## Minimum optical phonon frequency, density and volume per atom of crystals of space group P6/mmm

For 9 crystals of space group P6/mmm, the table gives minimum optical phonon frequency, density and volume per atom as calculated with PBE in GPAW. Mean atomic masses are taken from the formula and are not results of the calculations.

| crystal | min. optical phonon at Γ (cm⁻¹) | mean atomic mass (u) | density (g/cm³) | volume per atom (Å³) |
|---|---|---|---|---|
| HfB2 | 438 | 66.70 | 11.087 | 10.0 |
| ScB2 | 415 | 22.19 | 3.677 | 10.0 |
| MnB2 | 375 | 25.52 | 5.593 | 7.6 |
| MgB2 | 332 | 15.31 | 2.646 | 9.6 |
| LuSi2 | 138 | 77.05 | 6.980 | 18.3 |
| LuH2Cl | 40 | 53.11 | 5.652 | 15.6 |
| YH2Cl | 23 | 31.59 | 3.112 | 16.9 |
| Ag2Bi | 21 | 141.57 | 10.332 | 22.8 |
| In2Bi | -33 | 146.21 | 8.216 | 29.6 |

The minimum optical phonon frequency and the volume per atom tend to move in opposite directions: a crystal whose minimum optical phonon frequency is higher usually has a smaller volume per atom. HfB2 runs against this: its minimum optical phonon frequency is higher than that of MnB2 (438 cm⁻¹ against 375 cm⁻¹), yet its volume per atom, 10.0 Å³, is larger than the 7.6 Å³ of MnB2.

A mean minimum optical phonon frequency of 390 cm⁻¹ belongs to the 4 crystals that contain boron. For the remaining crystals it is 38 cm⁻¹. At the top of the range, HfB2 reaches a minimum optical phonon frequency of 438 cm⁻¹. At the bottom stands In2Bi with -33 cm⁻¹. Usually the volumes from PBE are a little larger than measured ones, and the densities a little lower. Negative values in the table of phonon frequencies are to be read as imaginary frequencies, and they show that the structure is not stable in this form.